Films with (11-20) faces and their surface energy and mean nearest-neighbour distance

Below are the surface energy and mean nearest-neighbour distance of 10 films with (11-20) faces. All values were calculated with SevenNet-0 using SevenNet.

\begin{tabular}{lrrrr}
\hline
crystal & crystal structure & film & surface energy (J/m²) & mean nearest-neighbour distance (Å) \\
\hline
Cd5Te4Se(11-20) & R3m & 6.9 Å & 0.2 & 2.76 \\
MgCdTeS(11-20) & R3m & 4.3 Å & 0.2 & 2.50 \\
NaBiF4(11-20) & R-3m & 6.2 Å & 0.3 & 2.28 \\
MgCd2S3(11-20) & P3m1 & 6.1 Å & 0.5 & 2.46 \\
Sr2SO(11-20) & R-3m & 7.8 Å & 0.6 & 2.51 \\
B2SbP(11-20) & P3m1 & 3.5 Å & 0.7 & 1.96 \\
InCuO2(11-20) & R-3m & 5.0 Å & 0.8 & 1.90 \\
AuPt(11-20) & R-3m & 8.4 Å & 1.4 & 2.72 \\
HfTiC(11-20) & R3m & 6.3 Å & 2.3 & 2.06 \\
RuMo(11-20) & WC type & 8.2 Å & 2.9 & 2.52 \\
\hline
\end{tabular}

For the 3 crystals that contain cadmium, the surface energy comes to 0.3 J/m² on average, against 1.3 J/m² for the remaining ones. Knowing the surface energy of a crystal in this table tells us little about its mean nearest-neighbour distance.